Using VASP, I obtained the work function and mean nearest-neighbour distance of 11 films with (100) faces that contain bismuth at the PBE level. These calculated values are listed in the table.

```
crystal	crystal structure	film	work function (eV)	mean nearest-neighbour distance (Å)
La4BiSb(100)	I4mm	9.4 Å	2.8	3.2941
InBi(100)	P4/nmm	12.4 Å	4.0	3.2251
SnPb2Bi3(100)	–	9 Å, Pb at the surface	4.0	3.1400
SnBi(100)	–	9 Å, Sn at the surface	4.2	3.1209
Ge2SnBi3(100)	–	9 Å, Ge at the surface	4.2	3.0769
BiSbTe3(100)	Immm	9.1 Å	4.4	2.9106
PdBi2(100)	I4/mmm	5.0 Å	4.0	2.8949
PtBi2(100)	I4/mmm	8.5 Å	4.4	2.8817
ZrInCuBi(100)	P4/nmm	6.3 Å	4.0	2.8708
In3BiAs2(100)	–	7 Å, As at the surface	4.4	2.8068
GaNi2Bi(100)	Pmn2_1	6.1 Å	4.4	2.4691
```

Of the crystals in the table, La4BiSb(100) has the largest mean nearest-neighbour distance, 3.2941 Å, and GaNi2Bi(100) has the smallest, 2.4691 Å. Crystals with a larger mean nearest-neighbour distance tend to have a smaller work function, although the trend is not strict. This does not hold for SnBi(100) and PdBi2(100). Although SnBi(100) has the larger mean nearest-neighbour distance (3.1209 Å against 2.8949 Å), its work function (4.2 eV) is larger than that of PdBi2(100) (4.0 eV). The comparison of Ge2SnBi3(100) with ZrInCuBi(100) runs against the tendency too: the mean nearest-neighbour distance is larger for Ge2SnBi3(100) (3.0769 Å) than for ZrInCuBi(100) (2.8708 Å), but the work function of Ge2SnBi3(100) (4.2 eV) is larger than the 4.0 eV I calculate for ZrInCuBi(100).